Computed minimum direct gaps of selected crystals of four elements

This table collects calculated minimum direct gaps for 14 crystals of four elements. The calculations were carried out in Quantum ESPRESSO with revPBE+D3(BJ). Before these calculations, the structures were relaxed using a different method, PBE. Unlike the other columns, the mean atomic mass comes straight from the formula rather than from the calculations.

| crystal | structure | mean atomic mass (u) | minimum direct gap (eV) |
|---|---|---|---|
| AlGa2In2N5 | C222_1 | 46.61 | 0.7 |
| MgZn2CdS4 | Pm | 49.46 | 2.0 |
| AlGa6As5P2 | Cm | 62.99 | 0.8 |
| CuBiSeO | P4/nmm | 91.87 | 0.3 |
| Zn4CdSe4S | R3m | 72.19 | 0.8 |
| AlGa3Cu4O8 | P-3m1 | 38.65 | 1.7 |
| CaGa2Si2O8 | P-3c1 | 27.98 | 4.0 |
| K2MgPbO4 | F-43m | 46.71 | 1.3 |
| NaAsSeS | R3m | 52.24 | 1.6 |
| NaSbSeS | R3m | 63.95 | 1.2 |
| NaBiSeS | R3m | 85.75 | 1.5 |
| Mg2Zn2HgTe5 | R3m | 101.80 | 0.6 |
| GaBSbAs | R3m | 69.30 | 0.8 |
| CaIn2Si2O8 | P-3c1 | 34.91 | 2.9 |

There is a general tendency for the minimum direct gap to be smaller where the mean atomic mass is higher. One exception concerns NaBiSeS and AlGa2In2N5. The mean atomic mass is higher for NaBiSeS (85.75 u) than for AlGa2In2N5 (46.61 u), while the minimum direct gap of NaBiSeS, at 1.5 eV, is larger than that of AlGa2In2N5, at 0.7 eV. Along NaAsSeS 1.6 eV, NaSbSeS 1.2 eV, NaBiSeS 1.5 eV the minimum direct gap does not follow a single direction.